PBEsol calculations in VASP 6.6.1 gave the formation energy, volume per atom and density listed here for 17 crystals of space group R-3m.

| crystal | formation energy (eV/atom) | volume per atom (Å³) | density (g/cm³) |
|---|---|---|---|
| ZrTaW2Mo4 | -0.09 | 16.199 | 13.12 |
| Zr3Ta5C8 | -0.81 | 11.557 | 11.45 |
| TiCo4W | -0.18 | 11.681 | 11.07 |
| CoRuMo4 | 0.71 | 15.907 | 9.46 |
| Hf2Al3Rh | -0.68 | 16.418 | 9.12 |
| Zr2HfV2N5 | -1.61 | 10.394 | 8.51 |
| In2Ni3S2 | -0.48 | 15.636 | 7.13 |
| Al2Ni2Ag | -0.14 | 13.391 | 6.92 |
| CoRuSi2Ge2 | -0.27 | 14.516 | 6.89 |
| CsAgH2 | 0.27 | 16.411 | 6.14 |
| Y4Te2Se | -1.28 | 27.772 | 5.89 |
| Ca2AuBrO2 | -2.13 | 19.449 | 5.54 |
| Ge2SeS3 | -0.22 | 20.036 | 4.43 |
| Sc5Al3N8 | -1.76 | 10.117 | 4.29 |
| TiNiSi4 | -0.43 | 14.449 | 4.19 |
| GeB4 | 0.29 | 9.500 | 4.05 |
| NaLi6Sc | 0.15 | 21.946 | 1.04 |

The highest density belongs to ZrTaW2Mo4 (13.12 g/cm³), the lowest to NaLi6Sc (1.04 g/cm³). These data show no clear trend of volume per atom with density. Mean atomic mass (u) over volume per atom (Å³), times 1.6605, gives the density in g/cm³. Mean density: 11.03 g/cm³ for the 3 crystals that contain zirconium, 6.15 g/cm³ for the rest.

Not all of these crystals need be makeable: such calculations do not show this, and some exist only on paper.